The data set covers 9 crystals of space group P4/mmm. Their densities of states near the Fermi level are computed values, from PBE calculations run in ABINIT 10.8.3. The crystal structures had been relaxed beforehand with PBEsol, not with the method used for these calculations. Please note that the mean atomic mass is fixed by the formula alone and is not one of the calculated quantities.

| crystal | mean atomic mass (u) | DOS within 0.2 eV of the Fermi level (states/eV per atom) |
|---|---|---|
| Ta3Ru2 | 149.00 | 0.95 |
| TaMo3 | 117.20 | 0.49 |
| TiRu2W | 108.46 | 0.68 |
| TaAl | 103.97 | 0.37 |
| Ga2FeAu | 98.07 | 0.47 |
| Ti3Pd5 | 84.46 | 0.67 |
| HfNbC2 | 73.85 | 0.30 |
| CaFeO2 | 31.98 | 0.44 |
| TiVB2 | 30.11 | 0.38 |

There is a broad tendency for a higher mean atomic mass to go with a higher density of states near the Fermi level. TaAl and Ti3Pd5 go against this tendency. The mean atomic mass of TaAl is higher (103.97 u compared with 84.46 u), but its density of states near the Fermi level, at 0.37 states/eV per atom, is lower than the 0.67 states/eV per atom of Ti3Pd5. The highest density of states near the Fermi level in the table belongs to Ta3Ru2 (0.95 states/eV per atom), and the lowest to HfNbC2 (0.30 states/eV per atom).